Crystals that contain arsenic: effective hole mass and band gap

For 15 crystals that contain arsenic, the effective hole mass and band gap were calculated with GLLB-SC using GPAW 26.7.0. The results are collected in the following table. The crystal structures had been relaxed with HSE06 beforehand. Mean atomic masses are also listed. They follow from the formula of each crystal rather than from the calculations.

| crystal | structure | hole mass (mₑ) | band gap (eV) | mean atomic mass (u) |
|---|---|---|---|---|
| ZnSnAsP | I2_12_12_1 | 0.118 | 0.87 | 72.5 |
| KMg4As2P | P4/mmm | 0.716 | 2.63 | 39.6 |
| B4AsP3 | I-42m | 0.268 | 1.76 | 26.4 |
| CdSiSbAs | I2_12_12_1 | 0.102 | 0.60 | 84.3 |
| Cd2Si2SbAs3 | C2 | 0.127 | 0.92 | 78.4 |
| Be2GeSnAs4 | I-4 | 0.187 | 1.18 | 63.6 |
| MgGeSbAs | I2_12_12_1 | 0.174 | 1.02 | 73.4 |
| GaBAsP | R3m | 0.227 | 1.19 | 46.6 |
| ZnCdSi2As4 | I-4 | 0.206 | 1.55 | 66.7 |
| CdSiAs2 | I-42d | 0.162 | 1.32 | 72.6 |
| Cd2Si2Sb3As | C2 | 0.090 | 0.64 | 90.1 |
| Mg2SiSnAs4 | I-4 | 0.368 | 2.17 | 61.9 |
| MgGeAs2 | I-42d | 0.215 | 1.63 | 61.7 |
| SrCa2AsN | P4/mmm | 0.355 | 1.75 | 51.3 |
| B8SbAsP6 | Amm2 | 0.282 | 1.53 | 29.3 |

The data suggest that effective hole mass and band gap are linked, in the sense that a larger band gap is mostly found together with a larger effective hole mass. A counterexample is provided by Be2GeSnAs4 and CdSiAs2. The former has the larger effective hole mass, 0.187 mₑ as opposed to 0.162 mₑ, but the smaller band gap, 1.18 eV as opposed to 1.32 eV. For the rest of the table the mean effective hole mass is 0.193 mₑ, whereas for the 4 crystals that contain magnesium it is 0.368 mₑ. Among the entries, KMg4As2P has the largest effective hole mass, at 0.716 mₑ, and Cd2Si2Sb3As has the smallest effective hole mass, at 0.090 mₑ.